Calculated values of the mean nearest-neighbour distance and density of states near the Fermi level follow for 16 crystals of space group P4/mmm. The method is PBEsol, and the program is VASP.

```json
[
  {"crystal": "Ba2HfVO6", "mean nearest-neighbour distance (Å)": 2.148, "DOS within 0.2 eV of the Fermi level (states/eV per atom)": 0.251},
  {"crystal": "CoCu3", "mean nearest-neighbour distance (Å)": 2.452, "DOS within 0.2 eV of the Fermi level (states/eV per atom)": 0.841},
  {"crystal": "Al3Ni4Cu", "mean nearest-neighbour distance (Å)": 2.459, "DOS within 0.2 eV of the Fermi level (states/eV per atom)": 0.504},
  {"crystal": "Al3CoNi2", "mean nearest-neighbour distance (Å)": 2.465, "DOS within 0.2 eV of the Fermi level (states/eV per atom)": 0.487},
  {"crystal": "Hf2SiC", "mean nearest-neighbour distance (Å)": 2.482, "DOS within 0.2 eV of the Fermi level (states/eV per atom)": 0.165},
  {"crystal": "AlInP2", "mean nearest-neighbour distance (Å)": 2.631, "DOS within 0.2 eV of the Fermi level (states/eV per atom)": 0.510},
  {"crystal": "Ti2RhRu", "mean nearest-neighbour distance (Å)": 2.645, "DOS within 0.2 eV of the Fermi level (states/eV per atom)": 0.769},
  {"crystal": "MgAg5P", "mean nearest-neighbour distance (Å)": 2.655, "DOS within 0.2 eV of the Fermi level (states/eV per atom)": 0.323},
  {"crystal": "Ti3AlCu2", "mean nearest-neighbour distance (Å)": 2.685, "DOS within 0.2 eV of the Fermi level (states/eV per atom)": 1.010},
  {"crystal": "SrMg4Si3", "mean nearest-neighbour distance (Å)": 2.724, "DOS within 0.2 eV of the Fermi level (states/eV per atom)": 0.207},
  {"crystal": "ZnAgPt6", "mean nearest-neighbour distance (Å)": 2.733, "DOS within 0.2 eV of the Fermi level (states/eV per atom)": 0.775},
  {"crystal": "Ta3Ru", "mean nearest-neighbour distance (Å)": 2.766, "DOS within 0.2 eV of the Fermi level (states/eV per atom)": 0.443},
  {"crystal": "Ti3NbAl4", "mean nearest-neighbour distance (Å)": 2.793, "DOS within 0.2 eV of the Fermi level (states/eV per atom)": 0.710},
  {"crystal": "SbSe3", "mean nearest-neighbour distance (Å)": 2.811, "DOS within 0.2 eV of the Fermi level (states/eV per atom)": 0.557},
  {"crystal": "Y2CdPdSn4", "mean nearest-neighbour distance (Å)": 3.108, "DOS within 0.2 eV of the Fermi level (states/eV per atom)": 0.456},
  {"crystal": "LaAgPb5", "mean nearest-neighbour distance (Å)": 3.122, "DOS within 0.2 eV of the Fermi level (states/eV per atom)": 0.455}
]
```

The mean nearest-neighbour distance ranges from 2.148 Å for Ba2HfVO6 to 3.122 Å for LaAgPb5. In this table, the density of states near the Fermi level and the mean nearest-neighbour distance show no clear relation.